**Electron affinity, surface energy, ionisation energy and band gap, calculated for films with (110) faces**

Listed below are electron affinity, surface energy, ionisation energy and band gap of 6 films with (110) faces. All values were calculated with PBE using VASP.

| crystal | crystal structure | film | electron affinity (eV) | surface energy (J/m²) | ionisation energy (eV) | band gap (eV) |
|---|---|---|---|---|---|---|
| TiSnS4(110) | Imma | 10.2 Å | 5.41 | 0.2 | 6.3 | 0.858 |
| SiO2(110) | I-4 | 18.8 Å | 4.33 | 1.6 | 8.1 | 3.766 |
| InN(110) | zinc blende | 3.6 Å | 4.30 | 1.0 | 5.4 | 1.143 |
| MgSnAs2(110) | I-42d | 8.7 Å | 4.29 | 0.5 | 5.1 | 0.857 |
| TiPtSi(110) | half-Heusler | 10.4 Å | 4.05 | 2.1 | 4.2 | 0.146 |
| Ba2ZnMoO6(110) | Fm-3m | 8.7 Å | 3.79 | 0.7 | 5.4 | 1.619 |

At the ends of the band gap range stand TiPtSi(110), with 0.146 eV, and SiO2(110), with 3.766 eV. As a rule, though not in every case, the crystals with a higher ionisation energy also have a larger band gap. The tendency fails for TiSnS4(110) and Ba2ZnMoO6(110): ionisation energy 6.3 eV against 5.4 eV, band gap 0.858 eV against 1.619 eV. The crystal with the higher ionisation energy, TiSnS4(110), has the smaller band gap.